Calculated values of the minimum optical phonon frequency and entropy at 298 K are given below for 15 crystals that contain boron. They were obtained with PBEsol, using VASP 6.6.1.

```
crystal,min. optical phonon at Γ (cm⁻¹),entropy at 298 K (J/(K·mol of atoms))
CuBTe2 (I-42d),67.7,31
Mg3PbB (Pm-3m),91.7,33
LuNi2B2C (I4/mmm),110.8,21
SrSnB2O6 (R-3),117.0,17
InBPN (P3m1),126.6,17
OsB2 (P6_3/mmc),131.8,15
AlWB (Cmcm),132.7,19
Ta3B2 (P4/mbm),144.9,22
NiB (Pnma),179.4,17
MoB2 (P6_3/mmc),203.2,12
NiB (Cmcm),206.2,17
CoB (Pnma),208.2,15
B3AsN2 (I-4m2),255.6,8
B2AsN (P-4m2),305.2,11
LuB2 (P6/mmm),362.4,17
```

A tendency is seen for the entropy at 298 K to decrease as the minimum optical phonon frequency increases: crystals with a higher minimum optical phonon frequency mostly show a lower entropy at 298 K. Comparison of LuB2 with MoB2 shows a departure from this pattern. The minimum optical phonon frequency of LuB2 is higher (362.4 cm⁻¹ compared with 203.2 cm⁻¹), whereas its entropy at 298 K is higher (17 J/(K·mol of atoms) compared with 12 J/(K·mol of atoms)). When the 3 crystals that contain nitrogen are taken separately, their entropies at 298 K average 12 J/(K·mol of atoms). The other crystals average 20 J/(K·mol of atoms).